# Minimum direct gaps of crystals that contain scandium

Below are minimum direct gaps of 7 crystals that contain scandium. We calculated them with VASP at the TPSS level. The geometries come from an earlier relaxation with PBEsol. Mean atomic masses were not calculated. They were taken from the formulas.

```
crystal    structure  minimum direct gap (eV)  mean atomic mass (u)
Sc2ZnGeN4      P-6m2                      0.6                  35.5
ScPb2BiO6      Fm-3m                      2.2                  76.4
Sc2CdO4       spinel                      3.0                  38.0
ScInO3           R32                      3.3                  41.6
ScGaO3           R32                      4.1                  32.5
ScHO2         Pmn2_1                      4.7                  19.5
ScAlO3           R32                      4.8                  24.0
```

The largest minimum direct gap in the table belongs to ScAlO3, at 4.8 eV. The smallest belongs to Sc2ZnGeN4, at 0.6 eV. Crystals with a larger minimum direct gap mostly have a lower mean atomic mass. An example against the trend: ScInO3 has a minimum direct gap of 3.3 eV, Sc2ZnGeN4 one of 0.6 eV. The mean atomic mass of ScInO3 is 41.6 u, which is higher than 35.5 u for Sc2ZnGeN4.